Here we list 10 crystals with the zinc-blende structure together with their maximum zone-centre phonon frequency without LO shift and lattice parameter a. The values are results of PET-MAD-S 1.6+D3(BJ) calculations that we run in UPET 0.3.1. The formula gives the mean atomic mass, so no calculation enters it.

```
crystal	max. phonon at Γ, no LO shift (cm⁻¹)	mean atomic mass (u)	a (Å)
AlN	669	20.5	4.3556
SnC	551	65.4	5.0336
ScN	505	29.5	4.8493
ZnO	397	40.7	4.5368
SiSn	343	73.4	6.0018
ScP	330	38.0	5.8910
AlSb	311	74.4	6.1524
InP	297	72.9	5.8753
ScAs	256	59.9	6.0358
GaSb	227	95.7	6.1030
```

As a rule, where the lattice parameter a is larger, the maximum zone-centre phonon frequency without LO shift is lower. One departure is seen for SnC, whose lattice parameter a of 5.0336 Å is larger than the 4.5368 Å of ZnO, while its maximum zone-centre phonon frequency without LO shift of 551 cm⁻¹ is higher than the 397 cm⁻¹ of ZnO. SiSn and InP likewise go against it. With 6.0018 Å, SiSn has a larger lattice parameter a than InP with 5.8753 Å, yet the maximum zone-centre phonon frequency without LO shift of SiSn (343 cm⁻¹) is higher than that of InP (297 cm⁻¹).